## Films with (11-20) faces that contain hafnium: surface energy and mean nearest-neighbour distance

The numbers below are calculated, not measured. They give surface energy and mean nearest-neighbour distance for 11 films with (11-20) faces that contain hafnium, from PET-MAD-S 1.6 runs in UPET 0.3.1.

| crystal | crystal structure | film | surface energy (J/m²) | mean nearest-neighbour distance (Å) |
|---|---|---|---|---|
| Hf(11-20) | hcp | 9.6 Å | 2.1 | 3.0553 |
| SrHfBiSb(11-20) | R3m | 6.4 Å | 0.9 | 2.9536 |
| SrHfB2C2(11-20) | P-3m1 | 5.9 Å | 1.1 | 1.9707 |
| HfMoN2(11-20) | P-6m2 | 7.4 Å | 2.5 | 2.1175 |
| HfAlN2F(11-20) | P-6m2 | 11.6 Å | 1.4 | 1.8566 |
| ZrHf3N4(11-20) | R-3m | 6.4 Å | 2.8 | 2.1538 |
| HfSiC2(11-20) | R3m | 6.6 Å | 1.7 | 1.9085 |
| Hf2Ti2CN3(11-20) | R-3m | 4.7 Å | 3.4 | 2.1243 |
| SrHfN2(11-20) | R-3m | 4.9 Å | 2.0 | 2.2634 |
| Hf2AsP(11-20) | P6_3/mmc | 5.5 Å | 1.9 | 2.5096 |
| Hf3N2(11-20) | R-3m | 8.0 Å | 2.6 | 2.1660 |

The surface energy ranges from 0.9 J/m² for SrHfBiSb(11-20) to 3.4 J/m² for Hf2Ti2CN3(11-20). Sorting by surface energy doesn't put the mean nearest-neighbour distances in any clear order.